## Crystals that contain antimony: formation energy and effective hole mass

Listed below are 14 crystals that contain antimony with their formation energy and effective hole mass, as computed with PBE in Quantum ESPRESSO 7.5.

```
crystal      structure  formation energy (eV/atom)  hole mass (mₑ)
AlGaSbAs            Cm                       -0.26           0.106
Ca6BiSbN2        Fm-3m                       -1.07           0.142
Ga8SbP7             Cm                       -0.36           0.190
Al4SbAs3           R3m                       -0.38           0.243
Ag3SbSe3           R3c                       -0.13           0.412
KNa2SbCl6         P4/m                       -1.36           0.513
AlGaSb2N4           Pm                       -0.08           1.119
Na2BiSbO4           P1                       -1.41           1.193
Zr4Co4Bi3Sb      P-43m                       -0.49           1.218
K4Ag2SbAs         Amm2                       -0.41           1.474
Pb2SbPO6         Fm-3m                       -1.22           2.100
Li2NbSbO6         Amm2                       -1.90           2.532
NbSbO5              Cc                       -1.93           3.479
TaNbSb2O10          P1                       -1.97           3.488
```

A larger effective hole mass tends to accompany a lower formation energy, though not in every case. AlGaSb2N4 departs from this tendency: its effective hole mass is larger than that of Ca6BiSbN2 (1.119 mₑ against 0.142 mₑ), yet its formation energy is higher (-0.08 eV/atom against -1.07 eV/atom). The 3 crystals that contain niobium have a mean effective hole mass of 3.166 mₑ, the others a mean of 0.792 mₑ.